For 14 crystals of four elements, the table gives the volumes per atom as calculated with PET-MAD-S 1.6 in UPET 0.3.1. The formula gives the mean atomic mass, so no calculation enters it.

| crystal | structure | volume per atom (Å³) | mean atomic mass (u) |
|---|---|---|---|
| Cu2ZnSnS4 | I-42m | 19.869 | 54.9 |
| AlGa2InP4 | Amm2 | 21.585 | 50.6 |
| Hf4TiC2N3 | R3m | 11.593 | 82.8 |
| SnBiSbS4 | I-4m2 | 25.571 | 82.5 |
| GaPbBiTe4 | I-4m2 | 34.683 | 142.3 |
| AlGa3Sb2P2 | Amm2 | 24.407 | 67.7 |
| Li2WSiO6 | P4/m | 9.445 | 32.2 |
| TiW2SnS8 | C2/m | 20.543 | 65.9 |
| ZrNbSi2N4 | Cmmm | 10.739 | 37.0 |
| Bi2SeSI2 | Pmc2_1 | 33.865 | 130.5 |
| GaIn2AsN2 | Imm2 | 17.514 | 67.0 |
| Cs2NaSbCl6 | P4/mmm | 31.528 | 62.3 |
| AlGa3As3P | Pmm2 | 22.207 | 61.5 |
| TiCr2WC2 | P4mm | 10.829 | 60.0 |

The volume per atom ranges from 9.445 Å³ for Li2WSiO6 to 34.683 Å³ for GaPbBiTe4. The table shows a tendency for mean atomic mass and volume per atom to rise together. Compare Hf4TiC2N3 with Cs2NaSbCl6: Hf4TiC2N3 has the higher mean atomic mass, 82.8 u against 62.3 u, while its volume per atom of 11.593 Å³ is smaller than the 31.528 Å³ of Cs2NaSbCl6. A further case is GaIn2AsN2, which has a higher mean atomic mass than AlGa2InP4 (67.0 u and 50.6 u) but a volume per atom that is smaller than the one for AlGa2InP4 (17.514 Å³ versus 21.585 Å³). For the 3 crystals that contain bismuth, the mean volume per atom is 31.373 Å³. For all others it is 18.205 Å³. The mean atomic mass of Hf4TiC2N3 (82.8 u) is close to that of SnBiSbS4 (82.5 u), while their volumes per atom differ clearly: 11.593 Å³ against 25.571 Å³.